## Crystals of space group P2_1/m: density and volume per atom

We calculated density and volume per atom for 12 crystals of space group P2_1/m with PBEsol, using VASP 6.6.1, and put the results in the table below. The mean atomic mass follows directly from the chemical formula, so no calculation was needed for it.

```
crystal	density (g/cm³)	mean atomic mass (u)	volume per atom (Å³)
NaScSe2	4.16	56	22.55
Al	2.69	27	16.67
CaSb2	5.77	95	27.19
TiNi	6.68	53	13.25
TiS3	3.30	36	18.14
ZrSe3	5.82	82	23.41
Ge	5.29	73	22.82
RuS3	4.67	49	17.52
K	0.88	39	73.82
TiO2	3.91	27	11.31
Bi	10.39	209	33.41
LiH	0.72	4	9.14
```

Of all the crystals listed, K comes out with the largest volume per atom, 73.82 Å³, while LiH has the smallest, 9.14 Å³. There's a general trend here: the larger the volume per atom, the higher the mean atomic mass, more or less. It doesn't hold for K compared with Ge. Its volume per atom is larger (73.82 Å³ against 22.82 Å³), yet its mean atomic mass, at 39 u, is lower than that of Ge, at 73 u.